**Calculated basal-plane product of resistivity and mean free path and minimum optical phonon frequency of crystals of space group I-4m2**

Below we give the basal-plane product of resistivity and mean free path and minimum optical phonon frequency for 7 crystals of space group I-4m2, as calculated with PBEsol in VASP.

```
crystal    basal-plane product of resistivity and mean free path (×10⁻¹⁶ Ω m²)  min. optical phonon at Γ (cm⁻¹)
TiNbAl2                                                                 15.587                            179.2
TiAl2Ag                                                                 11.882                            156.2
Cu2AgPt                                                                  9.551                            134.2
Zr2Mo2CN                                                                11.318                            128.0
BaMgSi3                                                                 18.562                            118.1
HfNiRuSi2                                                               15.859                            116.5
InAu2Pd                                                                  9.743                             84.5
```

The minimum optical phonon frequency ranges from 84.5 cm⁻¹ for InAu2Pd to 179.2 cm⁻¹ for TiNbAl2. Across the table, the basal-plane product of resistivity and mean free path gives no clear indication of the minimum optical phonon frequency. Although the basal-plane product of resistivity and mean free path of TiNbAl2 (15.587 ×10⁻¹⁶ Ω m²) is close to that of HfNiRuSi2 (15.859 ×10⁻¹⁶ Ω m²), their minimum optical phonon frequency differs clearly, at 179.2 cm⁻¹ and 116.5 cm⁻¹.